**Volume per atom and density across crystals of two elements**

I ran 8 crystals of two elements through VASP at the PBE level. The table gives their volume per atom and density. The mean atomic mass is not a result of the runs. It comes from the formula.

```
crystal             mean atomic mass (u)  volume per atom (Å³)  density (g/cm³)
TmI4 (P6/mmm)                     135.31                 43.59              5.2
Li2Br3 (P-3m1)                     50.72                 24.01              3.5
Zn3S5 (C2)                         44.55                 20.38              3.6
Hf3Re (Cu3Au type)                180.42                 19.83             15.1
Zn4S (P4/mmm)                      58.72                 19.64              5.0
Zn3Al (P-1)                        55.78                 16.11              5.8
ScH (rock salt)                    22.98                 11.72              3.3
MnB5 (P-6m2)                       18.16                  9.54              3.2
```

The density ranges from 3.2 g/cm³ for MnB5 to 15.1 g/cm³ for Hf3Re. Crystals with a higher density mostly have a higher mean atomic mass as well. It's a tendency, not a rule. Zn3S5 and Li2Br3 go against this. Zn3S5 has the higher density of the two (3.6 g/cm³ against 3.5 g/cm³), but its mean atomic mass is lower: 44.55 u against 50.72 u. Each atom in Li2Br3 takes up 24.01 Å³, in Zn3S5 only 20.38 Å³. So Li2Br3 is less dense, although its atoms are heavier.